**Maximum zone-centre phonon frequency without LO shift, minimum optical phonon frequency and mean nearest-neighbour distance for crystals of space group P3m1**

The data set covers 10 crystals of space group P3m1. For each crystal it gives maximum zone-centre phonon frequency without LO shift, minimum optical phonon frequency and mean nearest-neighbour distance, calculated with WC using GPAW 26.7.0.

| crystal | max. phonon at Γ, no LO shift (cm⁻¹) | min. optical phonon at Γ (cm⁻¹) | mean nearest-neighbour distance (Å) |
|---|---|---|---|
| BaGaGeH | 1141.48 | 103.8 | 2.1637 |
| Al3P2N | 665.81 | 87.3 | 2.1334 |
| MgSnN2 | 660.03 | 126.2 | 2.0434 |
| AlGaBiSb | 310.66 | 31.0 | 2.6872 |
| ZnHgSe2 | 208.95 | 29.6 | 2.4999 |
| Ga3AsP2 | 371.64 | 59.6 | 2.3867 |
| ScInN2 | 561.86 | 121.8 | 2.1068 |
| AlGaSbP | 416.98 | 49.5 | 2.4516 |
| Al3As2P | 426.37 | 65.1 | 2.4133 |
| LiAlS2 | 563.61 | 78.5 | 2.2329 |

Crystals with a larger mean nearest-neighbour distance mostly have a lower minimum optical phonon frequency. BaGaGeH and Al3P2N are one exception to this. The mean nearest-neighbour distance of BaGaGeH is larger (2.1637 Å against 2.1334 Å). Its minimum optical phonon frequency is higher (103.8 cm⁻¹ against 87.3 cm⁻¹). The mean nearest-neighbour distance ranges from 2.0434 Å for MgSnN2 to 2.6872 Å for AlGaBiSb.